The table lists the maximum zone-centre phonon frequency without LO shift, formation energy and minimum optical phonon frequency of 10 crystals of space group Cmmm. All values were calculated with PET-MAD-S 1.6 in UPET.

| crystal | max. phonon at Γ, no LO shift (cm⁻¹) | formation energy (eV/atom) | min. optical phonon at Γ (cm⁻¹) |
|---|---|---|---|
| Ca3PbF8 | 369.6 | -3.83 | 78.0 |
| K4Br3Cl | 158.2 | -2.08 | -50.6 |
| NbPF | 487.3 | -1.29 | 30.3 |
| CsInI4 | 170.8 | -1.10 | 10.9 |
| TiSi | 364.1 | -0.54 | 157.1 |
| Al3Cu2Ir | 340.0 | -0.51 | 13.8 |
| ZrNbSi2N4 | 629.1 | -0.49 | -453.4 |
| NbSbSe4 | 217.6 | -0.38 | -117.1 |
| KAl2TlH8 | 1824.8 | -0.05 | -67.1 |
| MgBeC4 | 1964.0 | 0.49 | -385.5 |

Where the formation energy is higher, the minimum optical phonon frequency is mostly lower. Not every crystal fits. TiSi has the higher formation energy (-0.54 eV/atom, against -2.08 eV/atom for K4Br3Cl) but the higher minimum optical phonon frequency (157.1 cm⁻¹, against -50.6 cm⁻¹). Among these crystals, MgBeC4 has the highest formation energy (0.49 eV/atom) and Ca3PbF8 the lowest formation energy (-3.83 eV/atom). A negative frequency in this table stands for an imaginary one. It means the structure is not stable in this form.